Each row gives the change in volume per atom and distance to the site's neighbours of one of 7 gallium-doped crystals, as calculated with PET-OMat-S in UPET.

```
crystal   crystal structure                      defect  change in volume (%)  mean distance to neighbours (Å)
Ti3Pb2O8               C2/m  Ga-doped, cell of 26 atoms                  -0.4                             1.87
K2RuMoO6             P4/mmm  Ga-doped, cell of 40 atoms                   0.4                             2.04
Co                      hcp  Ga-doped, cell of 36 atoms                   0.7                             2.53
PtSi                   Pnma  Ga-doped, cell of 32 atoms                   0.8                             2.72
Ba2AgSi3               Fddd  Ga-doped, cell of 24 atoms                   0.9                             2.51
HfSiC2                 P3m1  Ga-doped, cell of 32 atoms                   1.0                             2.12
SiC                wurtzite  Ga-doped, cell of 36 atoms                   1.3                             2.02
```

Distance to the site's neighbours does not follow change in volume per atom in any clear way across these crystals. The largest distance to the site's neighbours in the table belongs to Ga-doped PtSi (2.72 Å), the smallest to Ga-doped Ti3Pb2O8 (1.87 Å).